### Net spin moment per atom and density of states near the Fermi level of crystals that contain vanadium

I calculated the net spin moment per atom and density of states near the Fermi level of 12 crystals that contain vanadium with PBEsol, using SIESTA, and the table lists the results. The structures used here had been relaxed beforehand with r2SCAN, not with the method of the calculations themselves.

```
crystal            net moment per atom (μB)  DOS within 0.2 eV of the Fermi level (states/eV per atom)
VBO3 (R-3c)                           0.400                                                        0.5
VAg3 (Cu3Au type)                     0.882                                                        0.7
V3Cu (Pm-3n)                          0.000                                                        1.8
VAu (P4/nmm)                          0.233                                                        1.1
Zr3V2N5 (Immm)                        0.321                                                        0.6
Hf3V2N5 (Immm)                        0.325                                                        0.5
NbVO4 (Cmmm)                          0.326                                                        0.6
TiVO4 (I-4m2)                         0.163                                                        0.5
NbVO4 (I-4m2)                         0.311                                                        0.6
Zr2HfVN4 (Pmm2)                       0.199                                                        0.4
Ba2TiVO6 (P4/mmm)                     0.094                                                        0.2
V2CoNi2Si4 (P3m1)                     0.156                                                        0.6
```

The largest net spin moment per atom in the table belongs to VAg3 (0.882 μB), the smallest to V3Cu (0.000 μB). Between density of states near the Fermi level and net spin moment per atom there is no evident link in these data.